## Crystals that contain nitrogen: band gaps

Here we look at 9 crystals that contain nitrogen. Their band gaps were calculated in GPAW with SCAN, and the table below shows the results. All calculations start from structures that were relaxed with PBEsol in a previous step. The mean atomic mass in the table is not a result of the calculations, since it follows directly from the chemical formula.

```
crystal    structure  mean atomic mass (u)  band gap (eV)
GaIn2BN4        P3m1                  45.8            0.7
YGaN2           P3m1                  46.7            1.2
Ga3InB2N6       P3m1                  35.8            1.2
YScAlInN4       Pmm2                  41.5            1.7
ScInN2          P3m1                  46.9            1.8
ScAl2InN4         Pm                  33.7            2.6
AlGa2N3           Cm                  34.7            3.1
AlGaB2N4       P-42m                  21.8            3.9
Si3N4          I-43d                  20.0            4.7
```

As a rule, though not without exceptions, the crystals whose mean atomic mass is higher are those whose band gap is smaller. You can see an exception in ScInN2 and Ga3InB2N6: ScInN2 has the higher mean atomic mass of the two, 46.9 u compared with 35.8 u, and still its band gap (1.8 eV) is larger than that of Ga3InB2N6 (1.2 eV).